**Computed values of formation energy and mean nearest-neighbour distance for crystals that contain oxygen**

Listed below are the formation energy and mean nearest-neighbour distance of 16 crystals that contain oxygen. None of the values is taken from experiment: each was calculated with SevenNet-l3i5, with SevenNet used for the runs.

<table>
<tr><th>crystal</th><th>structure</th><th>formation energy (eV/atom)</th><th>mean nearest-neighbour distance (Å)</th></tr>
<tr><td>BaCeO2F2</td><td>R3m</td><td>-3.512</td><td>2.36</td></tr>
<tr><td>ZrO2</td><td>Pca2_1</td><td>-3.325</td><td>2.10</td></tr>
<tr><td>LaAlO3</td><td>cubic perovskite</td><td>-3.308</td><td>2.06</td></tr>
<tr><td>HfSiO4</td><td>I-4m2</td><td>-2.889</td><td>1.84</td></tr>
<tr><td>BaAl2B2O7</td><td>R32</td><td>-2.851</td><td>1.57</td></tr>
<tr><td>Mg4Ta2O9</td><td>P321</td><td>-2.711</td><td>1.95</td></tr>
<tr><td>TiSi3O8</td><td>C2/m</td><td>-2.662</td><td>1.79</td></tr>
<tr><td>HfTa3O8</td><td>Cmmm</td><td>-2.620</td><td>2.17</td></tr>
<tr><td>Ti3SnO8</td><td>P3m1</td><td>-2.597</td><td>1.82</td></tr>
<tr><td>Ba2TiPbO6</td><td>P4/mmm</td><td>-2.371</td><td>2.21</td></tr>
<tr><td>NaLi3B4O8</td><td>P1</td><td>-2.340</td><td>1.53</td></tr>
<tr><td>LaMg2NbO6</td><td>Fm-3m</td><td>-2.035</td><td>2.23</td></tr>
<tr><td>BaSr5GaBiO2</td><td>P4/mmm</td><td>-1.419</td><td>2.82</td></tr>
<tr><td>Bi8Te3SeO8</td><td>C2/m</td><td>-0.925</td><td>2.56</td></tr>
<tr><td>Zn2CdHg3O6</td><td>P3m1</td><td>-0.675</td><td>2.11</td></tr>
<tr><td>TeSeO6</td><td>R-3</td><td>-0.459</td><td>1.85</td></tr>
</table>

For the crystals listed here, the formation energy cannot be predicted from the mean nearest-neighbour distance in any clear way. At one end of the range lies TeSeO6, whose formation energy of -0.459 eV/atom is the highest in the table. At the other end lies BaCeO2F2, with -3.512 eV/atom.